## Table of crystals of space group Pmmm with Debye temperature, mean nearest-neighbour distance and Young's modulus

The table holds 10 crystals of space group Pmmm. It lists their Debye temperature, mean nearest-neighbour distance and Young's modulus. UPET 0.3.1 was used to compute these with PET-OMat-S.

<table>
<tr><th>crystal</th><th>elastic Debye temperature (K)</th><th>mean nearest-neighbour distance (Å)</th><th>Young's modulus (GPa)</th></tr>
<tr><td>CsPbI2Cl</td><td>88.05</td><td>3.29</td><td>11.03</td></tr>
<tr><td>LiLaCdSb2</td><td>213.05</td><td>3.05</td><td>58.18</td></tr>
<tr><td>Ti2GaRh</td><td>303.40</td><td>2.74</td><td>100.99</td></tr>
<tr><td>Ti2ZnSi</td><td>396.24</td><td>2.74</td><td>119.92</td></tr>
<tr><td>Hf2TiTaSi4</td><td>300.45</td><td>2.62</td><td>123.62</td></tr>
<tr><td>CoNiCuPt</td><td>348.13</td><td>2.59</td><td>193.42</td></tr>
<tr><td>MnCoNiPd</td><td>411.19</td><td>2.59</td><td>193.90</td></tr>
<tr><td>FeCoPdRh</td><td>395.08</td><td>2.64</td><td>205.10</td></tr>
<tr><td>FeNiPdRh</td><td>401.31</td><td>2.62</td><td>212.53</td></tr>
<tr><td>Ti2TaVO8</td><td>575.45</td><td>1.97</td><td>221.82</td></tr>
</table>

The highest Young's modulus belongs to Ti2TaVO8, with 221.82 GPa. The lowest belongs to CsPbI2Cl, with 11.03 GPa. The Debye temperature mostly grows with the Young's modulus. A few crystals may break this pattern. Compare CoNiCuPt with Ti2ZnSi. The Young's modulus is higher for CoNiCuPt, at 193.42 GPa against 119.92 GPa. The Debye temperature of CoNiCuPt, 348.13 K, is nevertheless lower than that of Ti2ZnSi, 396.24 K. Consider the 3 crystals that contain palladium. On average their Young's modulus is 203.84 GPa. The other crystals average 118.43 GPa.

Not all of these crystals are known to be makeable. Calculations like these cannot decide that. Some exist only on paper.